This table collects calculated volume per atom and density for 19 crystals that contain tungsten. The calculations used PET-OMat-S and were carried out in UPET. Mean atomic masses are taken from the chemical formulas, not from the calculations.

```
crystal    structure  mean atomic mass (u)  volume per atom (Å³)  density (g/cm³)
Ca2CoWO6       Fm-3m                  41.9                  12.4            5.622
CuWO4            P-1                  51.9                  11.8            7.293
NaLaW2O8         I-4                  54.8                  14.4            6.322
Cr2WMoN4        P2/m                  55.0                   9.3            9.811
NaCrWS4         P2/m                  55.3                  20.2            4.535
ReWO6          Fm-3m                  58.3                  14.0            6.896
Nb2CrWN4        Pmm2                  59.7                  10.2            9.704
BaWO4       I4_1/amd                  64.2                  20.3            5.253
HfCr2WN4        P3m1                  65.3                   9.7           11.195
TaNbWSi6          P2                  69.6                  14.3            8.052
CrW2CN2         Amm2                  76.6                   9.7           13.126
WMoN2             Cc                  77.0                  10.2           12.499
TiWN            Cmmm                  81.9                  12.4           11.011
NbCo4W         F-43m                  85.4                  12.3           11.505
CoW2B2          Immm                  89.6                  10.3           14.414
TaCo2Ru2W       Imm2                 114.1                  13.8           13.717
W2SiGe         P-6m2                 117.1                  15.5           12.554
TaV2W3          Cmmm                 139.1                  15.6           14.809
WMo           P4/nmm                 139.9                  16.0           14.538
```

At 14.809 g/cm³, the density of TaV2W3 is the highest in the set. The density of NaCrWS4, 4.535 g/cm³, is the lowest. As a rule, the mean atomic mass rises as the density rises, although individual crystals deviate. One exception is CuWO4 compared with BaWO4. Its density of 7.293 g/cm³ exceeds the 5.253 g/cm³ of BaWO4, while its mean atomic mass of 51.9 u is lower than the 64.2 u of BaWO4. Although the atoms of BaWO4 are heavier on average than those of CuWO4, they take up more room, at 20.3 Å³ against 11.8 Å³. This is why BaWO4 has the lower density. A mean density of 6.277 g/cm³ is found for the 5 crystals that contain oxygen. The other crystals average 11.534 g/cm³. With density values of 12.499 g/cm³ and 12.554 g/cm³, WMoN2 and W2SiGe are close in density. Their mean atomic mass values, 77.0 u and 117.1 u, are not.